Table of density, volume per atom and formation energy for crystals that contain tin

This table holds calculated values of the density, volume per atom and formation energy for 11 crystals that contain tin. The calculations were done in VASP at the PBEsol level. We should keep in mind that the mean atomic mass comes from the formula alone, not from the calculations.

| crystal | density (g/cm³) | volume per atom (Å³) | mean atomic mass (u) | formation energy (eV/atom) |
|---|---|---|---|---|
| CaTi2SnO6 (P4/mmm) | 5.0 | 11.62 | 35.1 | −2.77 |
| MgSnN2 (R3m) | 5.0 | 14.07 | 42.8 | −0.35 |
| Sr4TiSnO8 (C2/m) | 5.4 | 14.11 | 46.1 | −2.84 |
| Co2PtSnO4 (C2/m) | 9.5 | 10.80 | 62.0 | −1.05 |
| CuAgSn (P3m1) | 9.0 | 17.76 | 96.7 | 0.16 |
| SrSn2 (P6/mmm) | 5.6 | 31.85 | 108.3 | −0.47 |
| AgPd2Sn (F-43m) | 11.1 | 16.41 | 109.9 | −0.29 |
| NiAg4AuSn2 (P-4m2) | 11.1 | 17.25 | 115.6 | −0.03 |
| Cu5AuSn4Bi2 (Cm) | 9.8 | 19.92 | 117.3 | −0.03 |
| In2CdSnSb4 (Cm) | 5.7 | 34.51 | 118.5 | −0.03 |
| Au2HgSnSe3S (Cm) | 7.9 | 25.81 | 122.8 | −0.11 |

There is a general tendency for the volume per atom to be larger in crystals whose mean atomic mass is higher. Not every pair follows this. Although Co2PtSnO4 has a higher mean atomic mass than MgSnN2 (62.0 u against 42.8 u), its volume per atom is smaller (10.80 Å³ against 14.07 Å³).